For 14 crystals of three elements, the mean nearest-neighbour distance and density of states near the Fermi level given below were calculated with PBEsol using CP2K.

```
crystal  structure  mean nearest-neighbour distance (Å)  DOS within 0.2 eV of the Fermi level (states/eV per atom)
K6SiTe        Pmmm                                 3.36                                                       0.49
LiY2Ru     Heusler                                 2.99                                                       0.62
Bi2SbS3      P-3m1                                 2.93                                                       0.53
ScInPd2    Heusler                                 2.81                                                       0.49
VSiGe         I4mm                                 2.59                                                       0.43
NiMoSi2     P4/mmm                                 2.54                                                       0.37
NiPtGe      P4/nmm                                 2.40                                                       0.18
ReWS6       P4/mmm                                 2.30                                                       0.75
ZrHfN2       P-6m2                                 2.26                                                       0.25
ZrHf2N2        R3m                                 2.25                                                       0.44
TiTaN2       P-3m1                                 2.17                                                       0.53
V2PC      P6_3/mmc                                 2.14                                                       0.44
TiTa2N3     I4/mmm                                 2.12                                                       0.41
TiWN2         R-3m                                 2.11                                                       0.51
```

The density of states near the Fermi level ranges from 0.18 states/eV per atom for NiPtGe to 0.75 states/eV per atom for ReWS6. In these crystals, the mean nearest-neighbour distance and the density of states near the Fermi level do not appear to be related in any clear way. ReWS6 and ZrHfN2 have nearly the same mean nearest-neighbour distance (2.30 Å and 2.26 Å) but clearly different values of the density of states near the Fermi level, at 0.75 states/eV per atom and 0.25 states/eV per atom.